## Point defects in crystals that contain scandium: change in volume per atom, density of states near the Fermi level and substitution energy

This table collects calculated change in volume per atom, density of states near the Fermi level and substitution energy for 12 point defects in crystals that contain scandium, obtained with r2SCAN as implemented in the unnamed plane-wave code.

\begin{tabular}{lrrrrr}
\hline
crystal & crystal structure & defect & change in volume (\%) & DOS within 0.4 eV of the Fermi level (states/eV per atom) & substitution energy (eV) \\
\hline
ScS & rock salt & In-doped, cell of 54 atoms & 1.682 & 0.5 & 3.9 \\
ScCu & CsCl type & W-doped, cell of 32 atoms & -1.330 & 0.7 & 2.4 \\
Sc2C & CdI2 type & B-doped, cell of 27 atoms & 1.666 & 0.7 & 1.5 \\
ScTaC2 & R-3m & B-doped, cell of 28 atoms & 0.821 & 0.2 & 1.4 \\
Sc7P3 & P6\_3mc & W-doped, cell of 40 atoms & -1.670 & 0.8 & 1.0 \\
Sc2AlSi2 & P4/mbm & Cd-doped, cell of 30 atoms & 1.130 & 0.3 & 0.4 \\
ScB2 & P6/mmm & W-doped, cell of 24 atoms & -3.173 & 0.2 & 0.4 \\
Sc9ZrIn2 & P4/mmm & Y-doped, cell of 24 atoms & 1.286 & 1.3 & 0.3 \\
ScAgSn & P-62m & In-doped, cell of 27 atoms & -0.116 & 0.3 & 0.2 \\
ScZr3Co8 & R3m & Ti-doped, cell of 48 atoms & -0.487 & 1.2 & 0.2 \\
Mg3Sc2Ru & P4/mmm & Cd-doped, cell of 54 atoms & -0.378 & 0.4 & -0.3 \\
ScCu2N2Cl & P-6m2 & Zr-doped, cell of 24 atoms & 1.002 & 0.7 & -0.6 \\
\hline
\end{tabular}

In this set of crystals, the density of states near the Fermi level does not follow the change in volume per atom in any clear way. For these neutral defects, the energies assume that atoms are exchanged with the pure elements.